## The bulk modulus, lattice parameter a and elastic constant C11 of crystals of space group P3_221

This table collects calculated bulk modulus, lattice parameter a and elastic constant C11 for 6 crystals of space group P3_221. The calculations were carried out in VASP 6.6.1 with PBE.

| crystal | bulk modulus (GPa) | a (Å) | C11 (GPa) |
|---|---|---|---|
| HgTe | 10.6 | 4.7397 | 19 |
| SnO2 | 15.6 | 5.4657 | 20 |
| Te | 20.7 | 4.5160 | 29 |
| CdSe | 35.6 | 4.2873 | 53 |
| SiO2 | 31.4 | 5.0293 | 82 |
| GeO2 | 36.8 | 5.0888 | 58 |

- The elastic constant C11 is highest for SiO2, at 82 GPa, and lowest for HgTe, at 19 GPa.
- Broadly speaking, the bulk modulus and the elastic constant C11 rise together, though there are some exceptions.
- CdSe goes against this. Its bulk modulus is higher than that of SiO2 (35.6 GPa against 31.4 GPa), yet its elastic constant C11 is lower (53 GPa against 82 GPa).